# Minimum direct gaps of crystals that contain silicon

The table lists the minimum direct gaps of 12 crystals that contain silicon, calculated with PBE in CP2K. Before these calculations, the crystal structures were relaxed with r2SCAN. We take the mean atomic mass from the chemical formula. No calculation is needed for it.

```json
[
  {"crystal": "SiGeSnSe6", "structure": "Cc", "mean atomic mass (u)": 77.0, "minimum direct gap (eV)": 1.362},
  {"crystal": "ZrSiO4", "structure": "P2_1/c", "mean atomic mass (u)": 30.6, "minimum direct gap (eV)": 2.748},
  {"crystal": "SiSn", "structure": "wurtzite", "mean atomic mass (u)": 73.4, "minimum direct gap (eV)": 0.262},
  {"crystal": "SiO2", "structure": "I-42d", "mean atomic mass (u)": 20.0, "minimum direct gap (eV)": 6.639},
  {"crystal": "OsSi", "structure": "P2_13", "mean atomic mass (u)": 109.2, "minimum direct gap (eV)": 0.584},
  {"crystal": "ZrSi3O8", "structure": "Fmm2", "mean atomic mass (u)": 25.3, "minimum direct gap (eV)": 5.058},
  {"crystal": "Tl6SiGeF14", "structure": "Cmmm", "mean atomic mass (u)": 72.4, "minimum direct gap (eV)": 3.520},
  {"crystal": "Si5Sn3", "structure": "P-43m", "mean atomic mass (u)": 62.1, "minimum direct gap (eV)": 0.723},
  {"crystal": "ZrSiO4", "structure": "P4/nbm", "mean atomic mass (u)": 30.6, "minimum direct gap (eV)": 3.473},
  {"crystal": "Si3Ge", "structure": "P-4m2", "mean atomic mass (u)": 39.2, "minimum direct gap (eV)": 0.670},
  {"crystal": "FeSi", "structure": "P2_13", "mean atomic mass (u)": 42.0, "minimum direct gap (eV)": 0.186},
  {"crystal": "Si3GeO8", "structure": "Fmm2", "mean atomic mass (u)": 23.7, "minimum direct gap (eV)": 4.955}
]
```

Of all entries, SiO2 has the largest minimum direct gap, at 6.639 eV, and FeSi the smallest minimum direct gap, at 0.186 eV. In most cases, a crystal with a larger minimum direct gap shows a lower mean atomic mass. The tendency does not hold for SiGeSnSe6 and FeSi. Although SiGeSnSe6 has a larger minimum direct gap (1.362 eV against 0.186 eV), its mean atomic mass is higher than that of FeSi (77.0 u against 42.0 u). Compare Tl6SiGeF14 with Si3Ge as well. Here the larger minimum direct gap belongs to Tl6SiGeF14 (3.520 eV, while Si3Ge has 0.670 eV), and still Tl6SiGeF14 shows a higher mean atomic mass, namely 72.4 u against 39.2 u. With 3.520 eV and 3.473 eV, Tl6SiGeF14 and ZrSiO4 (P4/nbm) almost match in minimum direct gap, yet they reach a mean atomic mass of 72.4 u and 30.6 u.